### Calculated volume per atom, density and density of states near the Fermi level of crystals that contain carbon

For 10 crystals that contain carbon, we calculated the volume per atom, density and density of states near the Fermi level using PBE as implemented in CP2K, and the results are collected here. Unlike the other columns, the mean atomic mass follows from the composition.

<table>
<tr><th>crystal</th><th>structure</th><th>volume per atom (Å³)</th><th>mean atomic mass (u)</th><th>density (g/cm³)</th><th>DOS within 0.2 eV of the Fermi level (states/eV per atom)</th></tr>
<tr><td>Ti5Al2C3</td><td>R-3m</td><td>13.281</td><td>32.93</td><td>4.12</td><td>0.3</td></tr>
<tr><td>Li2Sn2C3</td><td>R3m</td><td>14.588</td><td>41.05</td><td>4.67</td><td>0.3</td></tr>
<tr><td>Ca3Hf3Al2C2</td><td>P-4m2</td><td>20.496</td><td>73.37</td><td>5.94</td><td>0.3</td></tr>
<tr><td>Ta2NbC3</td><td>P-6</td><td>12.200</td><td>81.81</td><td>11.13</td><td>0.7</td></tr>
<tr><td>V2WCN2</td><td>P3m1</td><td>9.330</td><td>54.29</td><td>9.66</td><td>0.2</td></tr>
<tr><td>Hf3VCN3</td><td>Amm2</td><td>11.152</td><td>80.06</td><td>11.92</td><td>0.3</td></tr>
<tr><td>Si3C</td><td>C2/m</td><td>14.886</td><td>24.07</td><td>2.68</td><td>0.1</td></tr>
<tr><td>MoGeSnC</td><td>Pmm2</td><td>19.987</td><td>74.83</td><td>6.22</td><td>0.5</td></tr>
<tr><td>V2SiC</td><td>R-3m</td><td>11.622</td><td>35.49</td><td>5.07</td><td>1.0</td></tr>
<tr><td>Ni3HgC</td><td>Pm-3m</td><td>11.742</td><td>77.74</td><td>10.99</td><td>0.8</td></tr>
</table>

The density is highest for Hf3VCN3 (11.92 g/cm³) and lowest for Si3C (2.68 g/cm³). Crystals with a higher mean atomic mass tend to have a higher density as well.

For Li2Sn2C3 and V2SiC the pattern is reversed: Li2Sn2C3 leads in mean atomic mass (41.05 u against 35.49 u), yet its density is lower (4.67 g/cm³ against 5.07 g/cm³). Comparing Li2Sn2C3 and V2SiC, the heavier atoms of Li2Sn2C3 are more than offset by the room they occupy: the volume per atom is 14.588 Å³ against 11.622 Å³. This is why Li2Sn2C3 is less dense.